### Table of mean nearest-neighbour distance and band gap for crystals of space group P2_1/c

For 7 crystals of space group P2_1/c we calculated the mean nearest-neighbour distance and band gap with PBE, using CP2K, and the results are collected in the following table.

| crystal | mean nearest-neighbour distance (Å) | band gap (eV) |
|---|---|---|
| RhSi | 2.4280 | 0.0 |
| SnPSe3 | 2.3684 | 1.2 |
| ZnGeN2 | 1.9181 | 1.4 |
| TaRuS4 | 2.3942 | 0.0 |
| SnPTe3 | 2.5871 | 0.5 |
| SnPS3 | 2.2025 | 1.7 |
| SnPO3 | 1.6794 | 3.8 |

If we split the table, the 4 crystals that contain tin come to a mean band gap of 1.8 eV, compared with 0.5 eV for the others. As a rule of thumb for this table, the mean nearest-neighbour distance is smaller in crystals whose band gap is larger. SnPTe3 and TaRuS4 go against this. Although SnPTe3 has the larger band gap of the two, 0.5 eV against 0.0 eV, its mean nearest-neighbour distance is larger, 2.5871 Å against 2.3942 Å.